This table gives the maximum zone-centre phonon frequency without LO shift and lattice parameter a of 9 crystals of space group Pm-3. The values come from PET-OMat-S calculations run in UPET.

```
crystal,"max. phonon at Γ, no LO shift (cm⁻¹)",a (Å)
Nb6InSn,185.4,5.334
Nb6AlPt,280.8,5.209
Ta6AlPt,283.9,5.192
Ta6ZnNi,246.4,5.133
Ti6AlNi,311.2,5.025
CuPtW6,245.9,5.001
V6SnSb,256.2,4.949
NiRuMo6,274.3,4.927
V6GaPb,231.4,4.916
```

In this table, the lattice parameter a does not follow the maximum zone-centre phonon frequency without LO shift in any clear way.